# Minimum optical phonon frequency, formation energy and volume per atom: results for crystals that contain zirconium

Here are the calculated minimum optical phonon frequency, formation energy and volume per atom of 16 crystals that contain zirconium. Method: PET-OMAD-S, run in UPET 0.3.1. Unlike the other columns, the mean atomic mass follows directly from the formula.

```
crystal,structure,min. optical phonon at Γ (cm⁻¹),mean atomic mass (u),formation energy (eV/atom),volume per atom (Å³)
Zr2GaBi,Amm2,52,115.29,-0.42,21.5
ZrCd2,I4/mmm,97,105.35,-0.15,20.3
Zr2TaGe2C,P3m1,-107,86.78,0.13,18.8
ZrAl2,Fddd,26,48.40,-0.28,18.4
ZrHf2TiSi4,Pmm2,-86,76.05,-0.57,16.6
ZrIr2,cubic Laves,-90,158.55,-0.68,16.5
Zr3Zn4W3,Amm2,-26,108.67,0.10,16.4
Zr2NbVSi4,Pmmm,-114,54.83,-0.45,15.8
Zr3Ti5Si8,Pmm2,-92,46.11,-0.61,15.6
Zr3Si3N8,P-6,-142,33.57,-1.21,13.5
Zr3Hf2C2N3,Immm,111,69.67,-1.62,12.0
ZrSi5N8,Pm,28,24.55,-1.17,11.5
ZrSi4C5,P3m1,-34,26.36,-0.11,11.5
ZrSiCN,P4/mmm,-263,36.33,-0.46,11.0
ZrTiMo4N6,P-3m1,97,50.58,-0.93,10.1
ZrSi5N8,F-43m,229,24.55,-1.08,9.2
```

Of all crystals here, ZrSi5N8 (F-43m) has the highest minimum optical phonon frequency (229 cm⁻¹) and ZrSiCN the lowest minimum optical phonon frequency (−263 cm⁻¹). In this set, the formation energy does not follow the minimum optical phonon frequency in any clear way. In the table, a negative frequency stands for an imaginary one. An imaginary frequency means that the structure is not stable in this form.